## A comparison of density and volume per atom across crystals that contain tin

Using r2SCAN+D3(BJ) in VASP, I worked out the density and volume per atom for 14 crystals that contain tin, and these calculated values make up the table below.

```
crystal,structure,density (g/cm³),volume per atom (Å³)
SnPbBr6,P312,4.650,35.9
SnSe2,CdI2 type,5.825,26.3
Sn2Se3S,P2_1/m,5.478,25.6
Sn2Se3S,Pc,5.496,25.5
TiSn3Se7S,Pm,5.490,24.9
ErAuSn,half-Heusler,10.953,24.4
Sn3Se2S4,C2/m,4.908,24.1
Sn2SeS3,P-1,4.783,23.9
TiSn2S6,P-31m,4.008,22.0
W2Sn2SeS7,Pm,5.932,21.2
Ti2SnS6,P-31m,3.653,20.5
Sn2SeO3,R-3m,5.977,16.9
MgSnN2,P3m1,5.117,13.9
MgSnO3,R32,5.696,11.1
```

The density and the volume per atom do not appear to be related in any obvious way here. The density of a crystal can be found by dividing its mean atomic mass by its volume per atom. If the mass is in u and the volume in Å³, the result is multiplied by 1.6605 to convert it to g/cm³.